## Minimum direct gap and density for a set of crystals of space group Pmm2

We calculated the minimum direct gap and density of 9 crystals of space group Pmm2 with PBE, using the unnamed code. The results are collected in the table.

```
crystal,minimum direct gap (eV),density (g/cm³)
NaLiSb2Se4,0.3,4.802
Zr2HfGeO8,1.0,6.880
MgZn2Te3,1.3,4.782
Sc3InN4,1.4,4.557
ZrWO5,1.9,6.007
MgZn2S3,2.3,3.292
BaSrHfTiO6,2.6,6.606
Hf3TiO8,2.8,8.807
Sr2TiSnO6,3.0,5.533
```

Of the crystals in the table, Hf3TiO8 has the highest density (8.807 g/cm³) and MgZn2S3 the lowest (3.292 g/cm³). In this table, the density and the minimum direct gap show no clear relation. Averaged over the 3 crystals that contain hafnium, the density is 7.431 g/cm³. The remaining crystals give a mean of 4.829 g/cm³.